## Calculated electron affinity, minimum direct gap and surface energy: films with (100) faces that contain sulfur

The table below collects the electron affinity, minimum direct gap and surface energy for 12 films with (100) faces that contain sulfur, computed with PBE in Quantum ESPRESSO.

```
crystal,crystal structure,film,electron affinity (eV),minimum direct gap (eV),surface energy (J/m²)
Cd4HgS5(100),I-4m2,8.4 Å,4.554,1.3,0.30
MgCd4TeS4(100),I-4m2,8.6 Å,4.142,1.1,0.31
Sn2SeS(100),Pmn2_1,8.2 Å,4.109,1.0,0.30
Zn5TeSeS3(100),Imm2,8.0 Å,3.786,1.4,0.30
Pb5Se4S(100),Immm,4.4 Å,3.321,1.6,0.18
Cd3TeSeS(100),Imm2,6.6 Å,4.168,1.2,0.27
CuBiSCl2(100),Cmcm,8.0 Å,4.404,0.9,0.19
In2SeS(100),Pmn2_1,6.1 Å,4.610,0.7,0.49
Cd3Se2S(100),Imm2,4.3 Å,3.897,1.9,0.23
Zn4CdS5(100),I-4m2,3.9 Å,3.531,2.4,0.30
Zn2CdS3(100),I-4m2,3.9 Å,3.601,2.4,0.30
Cs2S3(100),Cmc2_1,11.7 Å,2.737,1.5,0.15
```

Broadly, crystals with a larger minimum direct gap have a smaller electron affinity, though not every pair follows this. Not every pair fits. With 1.3 eV, Cd4HgS5(100) has a larger minimum direct gap than Sn2SeS(100) (1.0 eV), and still its electron affinity of 4.554 eV is larger than that of Sn2SeS(100), 4.109 eV. A further pair goes against the trend. Comparing Zn2CdS3(100) with Cs2S3(100), the minimum direct gap is 2.4 eV against 1.5 eV, so Zn2CdS3(100) has the larger minimum direct gap, while its electron affinity comes out larger: 3.601 eV against 2.737 eV. Of all the crystals here, In2SeS(100) gives the largest electron affinity, 4.610 eV, and Cs2S3(100) the smallest electron affinity, 2.737 eV.